## Calculated values of shear modulus and Poisson's ratio for crystals of space group F-43m

The following table gives calculated values of the shear modulus and Poisson's ratio for 15 crystals of space group F-43m. All calculations were carried out with MACE-MPA-0 in MACE 0.3.16.

<table>
<tr><th>crystal</th><th>shear modulus (GPa)</th><th>Poisson's ratio</th></tr>
<tr><td>InAu4Sb</td><td>8.2</td><td>0.45</td></tr>
<tr><td>LiNiRhBi</td><td>15.8</td><td>0.43</td></tr>
<tr><td>HfGeO4</td><td>17.0</td><td>0.41</td></tr>
<tr><td>AlNiCuRh</td><td>30.5</td><td>0.41</td></tr>
<tr><td>NbFeCoSi</td><td>73.4</td><td>0.38</td></tr>
<tr><td>Cd4SiSnO8</td><td>35.0</td><td>0.37</td></tr>
<tr><td>AlCo4SiO8</td><td>54.2</td><td>0.36</td></tr>
<tr><td>MgCr4CdSe8</td><td>21.4</td><td>0.35</td></tr>
<tr><td>CaMgCr4O8</td><td>52.2</td><td>0.34</td></tr>
<tr><td>ZnGa4CdO8</td><td>60.2</td><td>0.33</td></tr>
<tr><td>ZnIn4CuO8</td><td>50.4</td><td>0.32</td></tr>
<tr><td>Al4CoCuO8</td><td>77.0</td><td>0.31</td></tr>
<tr><td>Si7Ge8Sn</td><td>37.0</td><td>0.28</td></tr>
<tr><td>TiAlFeCo</td><td>111.7</td><td>0.26</td></tr>
<tr><td>KBaNbSnO6</td><td>88.9</td><td>0.24</td></tr>
</table>

Of all the crystals listed, InAu4Sb had the highest Poisson's ratio and KBaNbSnO6 the lowest. In most cases, a crystal with a higher Poisson's ratio than another had a lower shear modulus.

One exception was NbFeCoSi: its Poisson's ratio was higher than that of Si7Ge8Sn (0.38 against 0.28), yet its shear modulus, 73.4 GPa, was higher than the 37.0 GPa of Si7Ge8Sn. Averaged over the 3 crystals that contain tin, the Poisson's ratio came to 0.30, against 0.36 for the remaining crystals.